This table collects calculated density, minimum optical phonon frequency, maximum atomic spin moment and volume per atom for 10 crystals that contain gadolinium, obtained with PBE in the unnamed plane-wave code.

| crystal | density (g/cm³) | min. optical phonon at Γ (cm⁻¹) | max. spin moment of an atom (μB) | volume per atom (Å³) |
|---|---|---|---|---|
| GdGaO3 (R3c) | 7.8 | 108.57 | 6.797 | 11.77 |
| GdPdRuSi2 (I-4m2) | 8.2 | 107.89 | 6.981 | 16.96 |
| Gd2O3 (R-3c) | 7.7 | 104.44 | 6.789 | 15.55 |
| GdLuIn2 (Heusler) | 8.8 | 93.46 | 7.034 | 26.46 |
| LaGd3O6 (Pm) | 7.8 | 73.47 | 6.780 | 15.01 |
| NaGdO2 (I4_1/amd) | 6.1 | 71.20 | 6.802 | 14.54 |
| EuGdO2 (R3m) | 7.1 | 69.92 | 6.747 | 19.96 |
| GdGa3O6 (C2/m) | 5.9 | 66.79 | 6.789 | 12.98 |
| GdPd2P2 (I4/mmm) | 8.5 | 61.64 | 6.898 | 16.89 |
| GdCdHgPt (F-43m) | 12.7 | 52.28 | 6.970 | 21.82 |

GdCdHgPt has the highest density in the table, 12.7 g/cm³, and GdGa3O6 has the lowest, 5.9 g/cm³. As a tendency, the maximum atomic spin moment increases with the density, so crystals with a higher density mostly show a larger maximum atomic spin moment.

LaGd3O6 and NaGdO2 break the pattern. The density is 7.8 g/cm³ for LaGd3O6 and 6.1 g/cm³ for NaGdO2, yet the maximum atomic spin moment of LaGd3O6, 6.780 μB, is smaller than the 6.802 μB of NaGdO2. The tendency also fails for EuGdO2 and GdGa3O6. Although EuGdO2 has the higher density, 7.1 g/cm³ against 5.9 g/cm³ for GdGa3O6, its maximum atomic spin moment of 6.747 μB is smaller than that of GdGa3O6, which is 6.789 μB. For the 6 crystals that contain oxygen, the mean density comes to 7.1 g/cm³. The remaining crystals have a mean of 9.6 g/cm³.